For 10 point defects in crystals that contain iron, the table gives the maximum atomic spin moment and outward shift of the neighbours as calculated in the unnamed plane-wave code at the PBEsol level.

| crystal | crystal structure | defect | max. spin moment of an atom (μB) | mean outward shift of neighbours (Å) |
|---|---|---|---|---|
| ZrHfFe4 | P-6m2 | Zr vacancy, cell of 35 atoms | 1.738 | -0.05 |
| FeNi | P4/mmm | Ni-on-Fe antisite, cell of 32 atoms | 2.637 | -0.01 |
| FeNi4Pd2Pt | Pmm2 | Ni vacancy (site 2 of 4), −0.5% biaxial strain in the (010) plane, cell of 31 atoms | 2.939 | -0.01 |
| Fe2B | I4/mcm | B-on-Fe antisite, cell of 24 atoms | 1.672 | -0.02 |
| ScFeO3 | R32 | O vacancy (next to 2 Fe), cell of 39 atoms | 3.444 | 0.15 |
| FePd3 | Cu3Au type | Fe vacancy, cell of 31 atoms | 3.272 | 0.00 |
| FeCo8Ni3 | P-31m | Co-on-Ni antisite (site 2 of 2), cell of 36 atoms | 2.449 | 0.00 |
| BiFeO3 | R3c | Bi vacancy, cell of 39 atoms | 3.348 | 0.15 |
| MnFe2Ni5 | C222 | Ni vacancy (site 1 of 4), cell of 31 atoms | 2.987 | -0.03 |
| FeCoB2 | Pmn2_1 | B vacancy (site 1 of 2), cell of 31 atoms | 1.536 | -0.02 |

The maximum atomic spin moment and the outward shift of the neighbours tend to rise together: a larger maximum atomic spin moment usually comes with a larger outward shift of the neighbours. The tendency does not hold for the Ni vacancy in MnFe2Ni5 and the Co-on-Ni antisite in FeCo8Ni3. Although the Ni vacancy in MnFe2Ni5 has a larger maximum atomic spin moment (2.987 μB against 2.449 μB), its outward shift of the neighbours of -0.03 Å is smaller than the 0.00 Å of the Co-on-Ni antisite in FeCo8Ni3.